**Computed volume per atom, bulk modulus and shear modulus of crystals that contain gallium**

For 10 crystals that contain gallium, volume per atom, bulk modulus and shear modulus were calculated with PBEsol in VASP and are tabulated below.

```
crystal          structure  volume per atom (Å³)  bulk modulus (GPa)  shear modulus (GPa)
Hf2GaC            P6_3/mmc                15.893              151.91                107.8
MnCr3AlGa             P4mm                11.904              205.51                118.0
Ga2Hg         antifluorite                21.770               51.55                  3.2
Ga2InSb3              P3m1                30.601               47.90                 23.8
ScGaIn2O6            P-6m2                12.190              174.07                 66.6
AlGaIn2As2P2            Pm                23.985               68.07                 34.6
Ga4InN5                I-4                12.094              175.34                 92.3
AlGa2In2As5           Imm2                24.849               63.76                 34.3
GaInN2              Pmn2_1                13.289              156.29                 75.0
AlGaAg2Te4             I-4                29.867               49.61                 17.8
```

Crystals with a larger volume per atom mostly have a lower bulk modulus. AlGaIn2As2P2 and Ga2Hg run against this trend. The volume per atom of AlGaIn2As2P2 is larger (23.985 Å³ against 21.770 Å³), but its bulk modulus is higher (68.07 GPa against 51.55 GPa). The volume per atom ranges from 11.904 Å³ for MnCr3AlGa to 30.601 Å³ for Ga2InSb3.